All 9 crystals of space group P4/nmm that contain copper in the table were calculated in the unnamed plane-wave code with r2SCAN, and the lattice parameter a and basal-plane phonon-limited resistivity at 300 K given are the resulting values.

| crystal | a (Å) | basal-plane phonon-limited resistivity at 300 K (μΩ cm) |
|---|---|---|
| ZrCuGe2 | 3.788 | 19.8 |
| ZrCu | 3.293 | 17.3 |
| InCu2 | 3.802 | 5.2 |
| TiCuMo | 3.139 | 11.0 |
| TiCu | 3.102 | 16.5 |
| TiCuW | 3.145 | 11.7 |
| TiTaCu | 3.203 | 20.8 |
| TiNbCu | 3.211 | 21.9 |
| Cu2Sn | 3.894 | 6.0 |

In this set, InCu2 has the lowest basal-plane phonon-limited resistivity at 300 K, at 5.2 μΩ cm, and TiNbCu the highest basal-plane phonon-limited resistivity at 300 K, at 21.9 μΩ cm. The table shows no clear relationship between the basal-plane phonon-limited resistivity at 300 K and the lattice parameter a.